### Table of density, Young's modulus, formation energy and maximum zone-centre phonon frequency without LO shift, crystals that contain hafnium

Below are 12 crystals that contain hafnium with their density, Young's modulus, formation energy and maximum zone-centre phonon frequency without LO shift. Each value was computed in UPET 0.3.1 at the PET-MAD-S 1.6 level.

```
crystal,structure,density (g/cm³),Young's modulus (GPa),formation energy (eV/atom),"max. phonon at Γ, no LO shift (cm⁻¹)"
Hf7Nb2,P-6m2,12.5,138,0.0649,171.2
Hf3W3Sb2,R32,14.9,202,-0.0199,209.1
HfAl2,P6/mmm,7.4,177,-0.4430,391.0
HfTa3Si4,Pm,11.2,279,-0.5855,467.1
HfTaSi,Pnma,12.3,247,-0.7419,385.9
ZrHf3Si4,Pm,9.0,221,-0.8907,409.4
HfTiMo2N4,P2/m,9.4,424,-1.1139,576.4
HfSnS4,Imma,5.0,69,-1.1416,333.7
Zr3HfMo2N6,P-3m1,8.7,366,-1.1833,512.0
Zr3HfCN3,R3m,8.5,347,-1.7744,554.7
Zr4HfN5,R-3m,8.4,326,-1.9678,492.5
CsRbHfF6,P3m1,5.2,34,-3.7246,567.2
```

In most cases, where the formation energy is higher, the maximum zone-centre phonon frequency without LO shift is lower. Not all pairs follow the trend. HfTa3Si4 has a higher formation energy than HfSnS4 (-0.5855 eV/atom vs. -1.1416 eV/atom). Its maximum zone-centre phonon frequency without LO shift is higher, though: 467.1 cm⁻¹ vs. 333.7 cm⁻¹. Split the table by whether the crystals contain nitrogen. The 4 that do have a mean maximum zone-centre phonon frequency without LO shift of 533.9 cm⁻¹. The others have 366.8 cm⁻¹. The maximum zone-centre phonon frequency without LO shift spans from 171.2 cm⁻¹ for Hf7Nb2 to 576.4 cm⁻¹ for HfTiMo2N4.